Here are 12 crystals of three elements with their elastic constant C11, elastic constant C44 and longitudinal speed of sound. The values come from SevenNet-0 calculations run in SevenNet. The mean atomic mass doesn't come out of the calculations at all. It is fixed by the formula.

| crystal | structure | C11 (GPa) | C44 (GPa) | longitudinal speed of sound (km/s) | mean atomic mass (u) |
|---|---|---|---|---|---|
| ScAlO3 | R3m | 290.4 | 115.2 | 9.06 | 23.99 |
| ZnSiO3 | R3c | 438.5 | 103.5 | 8.31 | 28.29 |
| FeNiPt2 | P4/mmm | 258.7 | 88.1 | 4.21 | 126.17 |
| Hf2MoN3 | P-3m1 | 306.3 | 72.0 | 5.11 | 82.49 |
| Nb3RuO8 | R-3 | 316.8 | 62.0 | 6.93 | 42.32 |
| CoRuSi2 | P4/mmm | 238.9 | 47.6 | 5.90 | 54.04 |
| PbSb2O6 | P-31m | 196.0 | 34.1 | 4.62 | 60.75 |
| Eu2TeSe | R-3m | 58.5 | 28.3 | 3.10 | 127.62 |
| Ti2AlCu | P3m1 | 122.9 | 24.7 | 5.25 | 46.57 |
| Al3GaH12 | R-3m | 56.8 | 17.2 | 6.10 | 10.17 |
| CsBaH3 | cubic perovskite | 25.7 | 10.0 | 2.77 | 54.65 |
| NaCuHg | P-6m2 | 57.7 | 8.9 | 2.24 | 95.71 |

Crystals with a higher elastic constant C11 mostly have a higher elastic constant C44 as well, though not in every case. It doesn't hold for Nb3RuO8 and ScAlO3. With 316.8 GPa against 290.4 GPa, Nb3RuO8 has the higher elastic constant C11 of the two, yet its elastic constant C44 (62.0 GPa) is lower than that of ScAlO3 (115.2 GPa). The elastic constant C44 ranges from 8.9 GPa for NaCuHg up to 115.2 GPa for ScAlO3.